# The band gaps of crystals that contain oxygen

For 11 crystals that contain oxygen we list here the band gaps, which were obtained from calculations with HSE06@PBE, carried out in GPAW. It should be said that the structures were not relaxed in these calculations but had been relaxed beforehand with r2SCAN. The mean atomic mass is listed alongside the calculated values, although it follows simply from the composition given by the formula.

```
crystal        structure  mean atomic mass (u)  band gap (eV)
Mg3ZnO4            P-6m2                  25.3           4.18
Ba2SrSi6N2O12         P3                  32.6           6.34
SiGe2SnO8           Cmmm                  35.0           3.77
Mg2Zn3CdO6            Cm                  37.8           2.80
HfSiSn2O8            R3m                  47.7           4.72
WSiSn2O8             R3m                  48.1           3.01
Sn2SO3              R-3m                  52.9           3.04
ZrHfO4          P2_12_12                  55.6           6.36
TaNbAg2O6             R3                  58.6           3.95
LuTaO4              C2/c                  70.0           6.04
LuTaO4              Cmmm                  70.0           4.61
```

The band gaps range from 2.80 eV for Mg2Zn3CdO6 up to 6.36 eV for ZrHfO4. The band gap and the mean atomic mass of these crystals do not appear to be related in any clear way.

Ba2SrSi6N2O12 and ZrHfO4 have nearly the same band gap, 6.34 eV and 6.36 eV, but their mean atomic masses differ clearly, at 32.6 u and 55.6 u. The 4 crystals that contain tin have a mean band gap of 3.63 eV, whereas the others average 4.90 eV.